This table covers 13 crystals of space group C2/m. Listed are transverse speed of sound, Young's modulus, longitudinal speed of sound and volume per atom, calculated at the MACE-MPA-0 level with MACE.

```
crystal     transverse speed of sound (km/s)  Young's modulus (GPa)  longitudinal speed of sound (km/s)  volume per atom (Å³)
MnCdTe2                                  1.7                   49.4                               3.305                26.749
MnZnTe2                                  1.9                   61.6                               3.554                24.233
Ba2Cu2O3                                 1.8                   42.0                               3.714                21.936
BaMg2Hg3O6                               1.9                   67.1                               3.744                16.872
NbWGe4                                   3.3                  263.6                               5.549                15.999
Sr2LaTaN4                                3.3                  192.1                               5.533                15.846
TiNbSi4                                  4.4                  230.9                               7.689                14.626
HfGeO4                                   2.1                   79.8                               5.183                13.066
Fe3Co2                                   3.4                  240.9                               6.385                11.688
ZrHf2TiN4                                3.6                  343.3                               6.609                11.377
Lu2ScAlO6                                2.2                  107.0                               5.389                11.287
Zr4VCr2N7                                3.9                  268.3                               7.213                10.871
ZrHfTi4N6                                4.3                  335.2                               7.701                10.464
```

Volume per atom and longitudinal speed of sound tend to move in opposite directions: where volume per atom is larger, longitudinal speed of sound is usually lower. The tendency does not hold for TiNbSi4 and Lu2ScAlO6. With volume per atom values of 14.626 Å³ and 11.287 Å³, the longitudinal speed of sound of TiNbSi4 is higher: 7.689 km/s against 5.389 km/s.

Mean volume per atom is 10.904 Å³ for the 3 crystals that contain zirconium and 17.230 Å³ for the rest. Values of volume per atom range from 10.464 Å³ for ZrHfTi4N6 to 26.749 Å³ for MnCdTe2.